### Table of elastic constant C33, volume per atom and transverse speed of sound for crystals of space group P4/mmm

We ran MACE-MPA-0 calculations in MACE on 12 crystals of space group P4/mmm, and the table shows the resulting elastic constant C33, volume per atom and transverse speed of sound.

\begin{tabular}{lrrr}
\hline
crystal & C33 (GPa) & volume per atom (Å³) & transverse speed of sound (km/s) \\
\hline
HfMoSi4 & 381.5 & 14.4 & 4.151 \\
Cr2Fe2C & 400.3 & 10.6 & 3.880 \\
SrMgS2 & 117.1 & 23.5 & 3.402 \\
ZrHf3N4 & 505.8 & 11.8 & 3.248 \\
Al5Co & 128.0 & 14.7 & 3.223 \\
FeNi6Sn & 259.6 & 12.0 & 3.096 \\
FeCo2Ni & 211.7 & 11.3 & 3.036 \\
Fe3Pd4Pt & 248.3 & 14.5 & 2.564 \\
Ta3AlRu2 & 228.5 & 16.4 & 2.434 \\
Gd4BiSbO4 & 98.1 & 20.8 & 2.003 \\
Co2AuSn & 132.1 & 14.7 & 1.922 \\
HgCdTe2 & 68.8 & 29.4 & 1.408 \\
\hline
\end{tabular}

Of all the crystals in the table, ZrHf3N4 has the highest elastic constant C33 at 505.8 GPa, while HgCdTe2 has the lowest at 68.8 GPa. On the whole, the elastic constant C33 runs against the volume per atom: where the volume per atom is larger, the elastic constant C33 tends to be lower. The tendency does not hold for HfMoSi4 and FeCo2Ni. Although the volume per atom of HfMoSi4 is larger (14.4 Å³ against 11.3 Å³), its elastic constant C33 is higher than that of FeCo2Ni (381.5 GPa against 211.7 GPa). A similar volume per atom does not guarantee a similar elastic constant C33, as ZrHf3N4 and FeNi6Sn show. Their volume per atom values are 11.8 Å³ and 12.0 Å³, but their elastic constant C33 values are 505.8 GPa and 259.6 GPa.